### Crystals of space group R-3m, calculated Fermi velocity and maximum atomic spin moment

The table lists Fermi velocity and maximum atomic spin moment for 18 crystals of space group R-3m, calculated with LDA in FLEUR MaX-R8.1. All structures had been relaxed with PBE before these calculations.

| crystal | mean Fermi velocity (×10⁵ m/s) | max. spin moment of an atom (μB) |
|---|---|---|
| MnCuSe2 | 5.5 | 3.80 |
| MnCuTe2 | 5.4 | 3.74 |
| MnPd | 4.3 | 3.71 |
| MnCuS2 | 4.2 | 3.68 |
| FePd | 3.6 | 2.89 |
| FeRu | 3.5 | 1.39 |
| FeNi | 3.2 | 2.36 |
| CrMoC2 | 3.0 | 1.36 |
| CoAg | 3.0 | 1.74 |
| NiPd | 2.7 | 0.79 |
| CdNiO2 | 2.0 | 1.48 |
| MgFeO2 | 2.0 | 3.52 |
| EuCuO2 | 1.0 | 6.14 |
| NaVS2 | 0.8 | 1.77 |
| LiErSe2 | 0.4 | 2.62 |
| NaDyS2 | 0.2 | 4.81 |
| KDyS2 | 0.2 | 4.81 |
| LiDyS2 | 0.2 | 4.81 |

Sorting by Fermi velocity gives no clear trend in maximum atomic spin moment. Maximum atomic spin moment is largest for EuCuO2 (6.14 μB) and smallest for NiPd (0.79 μB). Crystals that contain dysprosium (3 of them) average 4.81 μB in maximum atomic spin moment. The others average 2.73 μB.